## Maximum atomic spin moments for a set of crystals of space group I4/mmm

Calculations with r2SCAN in VASP 6.6.1 were carried out for 9 crystals of space group I4/mmm, and the resulting maximum atomic spin moments are tabulated below. Prior to these calculations, each crystal structure was relaxed with PBE. The mean atomic mass is included for reference. It is fixed by the formula and does not come from the calculations.

```
crystal     max. spin moment of an atom (μB)  mean atomic mass (u)
MnAu2                                   4.12                   150
Tb2BiO2                                 5.80                   112
BaMnSb2                                 4.11                   109
Fe2Ni3Pt2                               3.08                    97
EuAl2Ga2                                6.51                    69
Fe2Co3                                  2.95                    58
ScCr5Sn2C2                              2.98                    57
YFe2B2                                  1.09                    44
Sr2VO4                                  1.00                    41
```

The largest maximum atomic spin moment in the table is found for EuAl2Ga2, at 6.51 μB, and the smallest maximum atomic spin moment for Sr2VO4, at 1.00 μB. As a rule, though not without exceptions, the maximum atomic spin moment is larger for those crystals whose mean atomic mass is higher. An exception to this is found in MnAu2 and EuAl2Ga2. The mean atomic mass of MnAu2 is higher (150 u against 69 u), yet its maximum atomic spin moment is smaller, at 4.12 μB compared with 6.51 μB. For the 3 crystals that contain iron, the maximum atomic spin moment averages 2.37 μB. The remaining crystals average 4.09 μB.